## Computed substitution energy and distance to the site's neighbours for a set of point defects in crystals that contain hafnium

The following table lists 15 point defects in crystals that contain hafnium together with their substitution energy and distance to the site's neighbours, values that were obtained from r2SCAN calculations carried out in VASP 6.6.1.

```
crystal   crystal structure                      defect  substitution energy (eV)  mean distance to neighbours (Å)
HfTiW2O8               Cmmm   N-doped, cell of 24 atoms                       3.0                            2.049
Zr2HfN3               P-3m1  Nb-doped, cell of 24 atoms                       1.6                            2.309
HfB2                 P6/mmm   O-doped, cell of 24 atoms                       1.9                            2.012
HfTi2CN2              P-3m1  Mo-doped, cell of 24 atoms                       2.4                            2.231
HfTiC                  Cmmm   V-doped, cell of 24 atoms                       0.4                            2.069
HfSiO4             I4_1/amd  Cd-doped, cell of 36 atoms                      12.9                            2.317
HfNb3C4                R-3m   Y-doped, cell of 32 atoms                       1.6                            2.376
Hf4CN2                I-4m2   B-doped, cell of 35 atoms                       2.7                            2.314
ZrHf3O8                Amm2  Nb-doped, cell of 24 atoms                       3.6                            2.006
SrHfB2C2              P-3m1   P-doped, cell of 24 atoms                       0.8                            1.911
HfTiO4                 Pmma  Nb-doped, cell of 24 atoms                       1.5                            2.000
HfW2            cubic Laves   Y-doped, cell of 24 atoms                       1.3                            3.213
HfTi2C3               P-3m1  Sc-doped, cell of 24 atoms                       1.2                            2.287
Hf5NbC6               P-3m1   W-doped, cell of 48 atoms                       1.6                            2.237
HfTaNbC3               I4mm  Mo-doped, cell of 30 atoms                       1.6                            2.273
```

The largest distance to the site's neighbours in the table is found for Y-doped HfW2, namely 3.213 Å, and the smallest for P-doped SrHfB2C2, namely 1.911 Å. In this table, the distance to the site's neighbours and the substitution energy do not appear to be related in any clear way. Although the distance to the site's neighbours of Nb-doped Zr2HfN3 (2.309 Å) is almost identical to that of Cd-doped HfSiO4 (2.317 Å), the two differ markedly in substitution energy, with 1.6 eV against 12.9 eV.